Computed values for crystals of space group P6_3/mmc that contain carbon: quasiparticle mass enhancement and maximum instantaneous d-shell moment

With PBEsol+DMFT in w2dynamics, the quasiparticle mass enhancement and maximum instantaneous d-shell moment were calculated for 10 crystals of space group P6_3/mmc that contain carbon. The results are listed in the table. The crystal structures were relaxed beforehand with r2SCAN. This is a different method. The DMFT results are for the paramagnetic state at 600 K. No calculation gives the mean atomic mass. It is read from the formula.

| crystal | mean atomic mass (u) | mass enhancement | max. instantaneous moment of a d shell (μB) |
|---|---|---|---|
| V2SnC | 58 | 1.3 | 1.82 |
| V2GaC | 46 | 1.2 | 1.79 |
| V2GeC | 47 | 1.2 | 1.79 |
| GaMo2C | 68 | 1.1 | 1.75 |
| TiAlMo2C2 | 48 | 1.1 | 1.74 |
| Ti2GeC | 45 | 1.1 | 1.56 |
| Ti2AlC | 34 | 1.1 | 1.55 |
| Ti3GeC2 | 40 | 1.1 | 1.55 |
| Ti3GaC2 | 40 | 1.1 | 1.53 |
| TiTa2AlC2 | 77 | 1.0 | 1.52 |

A tendency is seen between quasiparticle mass enhancement and maximum instantaneous d-shell moment. Where the quasiparticle mass enhancement is larger, the maximum instantaneous d-shell moment is mostly larger too. At the top of the range in maximum instantaneous d-shell moment stands V2SnC, with 1.82 μB. At the bottom stands TiTa2AlC2, with 1.52 μB.